Summary: Young's modulus, elastic constant C13 and elastic constant C12 of crystals that contain aluminium

I calculated the Young's modulus, elastic constant C13 and elastic constant C12 of 12 crystals that contain aluminium with r2SCAN, using the unnamed plane-wave code, and the values are collected below.

```
crystal     structure  Young's modulus (GPa)  C13 (GPa)  C12 (GPa)
AlInAs2         P-4m2                  91.06      50.28         28
AlGa5SbAs5       P3m1                 107.82      27.35         43
Al3Cd           P-6m2                  73.86      60.83         61
Hf3AlC2      P6_3/mmc                 310.20      75.30         79
AlInAu2O4        R-3m                 130.64     115.74        100
TiAlN2         P4/mmm                 487.64     166.10        102
Ti2Al5Mo       P4/mmm                 183.91      81.87        136
Al2InN3         P-3m1                 394.19      83.60        141
TaAlNiRu         P4mm                 171.09     198.84        145
Ta3Al5         P4/mmm                 201.97      96.01        162
Lu2AlGaO6          R3                 227.77      85.73        173
TiAlIr2        P4/mmm                 309.81     174.65        193
```

Crystals with a higher elastic constant C12 mostly have a higher elastic constant C13 as well. This does not hold for Al2InN3 and AlInAu2O4. With 141 GPa against 100 GPa, Al2InN3 has the higher elastic constant C12, yet its elastic constant C13 is lower: 83.60 GPa against 115.74 GPa. Lu2AlGaO6 and TiAlN2 are a further exception: Lu2AlGaO6 has the higher elastic constant C12 (173 GPa against 102 GPa), yet its elastic constant C13 is lower than that of TiAlN2 (85.73 GPa against 166.10 GPa). The highest elastic constant C12 I found is that of TiAlIr2 (193 GPa). The lowest elastic constant C12 is that of AlInAs2 (28 GPa).